Crystals of three elements: volume per atom, minimum optical phonon frequency and maximum zone-centre phonon frequency without LO shift

The volume per atom, minimum optical phonon frequency and maximum zone-centre phonon frequency without LO shift of 9 crystals of three elements were calculated with MACE-MPA-0 in MACE 0.3.16 and are gathered in the table that follows.

<table>
<tr><th>crystal</th><th>volume per atom (Å³)</th><th>min. optical phonon at Γ (cm⁻¹)</th><th>max. phonon at Γ, no LO shift (cm⁻¹)</th></tr>
<tr><td>Zr2V3N5 (R-3m)</td><td>10.14</td><td>89.79</td><td>491</td></tr>
<tr><td>InPt2Ir (P4/mmm)</td><td>16.25</td><td>77.60</td><td>170</td></tr>
<tr><td>Al2CuPt3 (P4/mmm)</td><td>14.35</td><td>60.79</td><td>304</td></tr>
<tr><td>Pb3Te2Se (P-3m1)</td><td>33.65</td><td>31.87</td><td>154</td></tr>
<tr><td>Ta3Cr3C4 (P3m1)</td><td>11.01</td><td>28.30</td><td>668</td></tr>
<tr><td>Au4TeSe5 (I4/m)</td><td>22.08</td><td>26.25</td><td>148</td></tr>
<tr><td>CuAgSn8 (C222)</td><td>25.52</td><td>15.52</td><td>132</td></tr>
<tr><td>VSnS4 (Cmmm)</td><td>20.70</td><td>-90.88</td><td>338</td></tr>
<tr><td>Y2Ta2O9 (C2/m)</td><td>14.10</td><td>-432.77</td><td>906</td></tr>
</table>

There is a broad tendency for the maximum zone-centre phonon frequency without LO shift to move opposite to the volume per atom, so that a larger volume per atom mostly comes with a lower maximum zone-centre phonon frequency without LO shift. Compare Y2Ta2O9 with Zr2V3N5. The former has the larger volume per atom, 14.10 Å³ against 10.14 Å³, but its maximum zone-centre phonon frequency without LO shift is higher, 906 cm⁻¹ against 491 cm⁻¹. No crystal here exceeds Pb3Te2Se in volume per atom, and none falls below Zr2V3N5, whose value of 10.14 Å³ compares with 33.65 Å³ for Pb3Te2Se. With a volume per atom of 14.35 Å³ for Al2CuPt3 and 14.10 Å³ for Y2Ta2O9, the two are close in this respect, whereas the maximum zone-centre phonon frequency without LO shift is 304 cm⁻¹ for Al2CuPt3 and 906 cm⁻¹ for Y2Ta2O9. Imaginary phonon frequencies are written as negative numbers in this table, and any such entry means that the structure is not stable in this form.